## Table of longitudinal speed of sound, bulk modulus, elastic constant C13 and minimum optical phonon frequency for crystals of space group P3m1 that contain oxygen

The table below lists 12 crystals of space group P3m1 that contain oxygen with their longitudinal speed of sound, bulk modulus, elastic constant C13 and minimum optical phonon frequency, all calculated with PBEsol in VASP.

| crystal | longitudinal speed of sound (km/s) | bulk modulus (GPa) | C13 (GPa) | min. optical phonon at Γ (cm⁻¹) |
|---|---|---|---|---|
| ScAlO3 | 6.82 | 97 | 46 | 131.8 |
| Mg4SiGeO8 | 7.55 | 118 | 64 | 133.2 |
| YAlO3 | 5.65 | 102 | 65 | 140.0 |
| YGaO3 | 5.29 | 98 | 66 | 101.6 |
| MgHgO2 | 4.10 | 100 | 84 | 39.8 |
| Cd4SiGeO8 | 4.94 | 108 | 89 | 19.7 |
| LaYO3 | 5.46 | 133 | 90 | 119.6 |
| LaLuO3 | 4.57 | 137 | 91 | 100.0 |
| ScInO3 | 5.92 | 152 | 100 | 134.4 |
| Zn3CdO4 | 5.33 | 129 | 103 | 44.8 |
| ScGa2InO6 | 6.69 | 179 | 106 | 77.6 |
| NbVCO | 7.80 | 267 | 141 | 174.8 |

Of all entries, NbVCO has the highest longitudinal speed of sound (7.80 km/s), while the longitudinal speed of sound of MgHgO2 is lowest (4.10 km/s). There is a tendency for the minimum optical phonon frequency to be higher where the longitudinal speed of sound is higher. An exception to this is ScAlO3 compared with YAlO3. Its longitudinal speed of sound is higher (6.82 km/s against 5.65 km/s), and still its minimum optical phonon frequency (131.8 cm⁻¹) is lower than that of YAlO3 (140.0 cm⁻¹).